We start from 9 crystals of space group Cc. For each of them the table gives the minimum optical phonon frequency and band gap, calculated at the LDA level with VASP.

```
crystal	min. optical phonon at Γ (cm⁻¹)	band gap (eV)
CaSeS	68.76	0.7
SrSeS	68.12	0.8
BaSeS	57.78	0.9
ZnCdSb3I	31.63	0.9
Ga2BP3	98.94	1.0
Li2TeO3	68.35	2.6
Li2SeO3	83.07	3.6
HfSiN2O	108.31	3.6
Li2SO3	105.99	4.7
```

Compare the band gap with the minimum optical phonon frequency: where one is larger, the other is usually higher too. Compare BaSeS with CaSeS. Although BaSeS has the larger band gap of the two (0.9 eV against 0.7 eV), its minimum optical phonon frequency of 57.78 cm⁻¹ is lower than the 68.76 cm⁻¹ of CaSeS. Consider CaSeS 0.7 eV, SrSeS 0.8 eV, BaSeS 0.9 eV. Only one element changes, down a group, and the band gap goes up at every step. If we take only the 4 crystals that contain oxygen, we find a mean band gap of 3.6 eV, compared with 0.9 eV for all others. Of the crystals in the table, Li2SO3 has the largest band gap, 4.7 eV, and CaSeS has the smallest, 0.7 eV.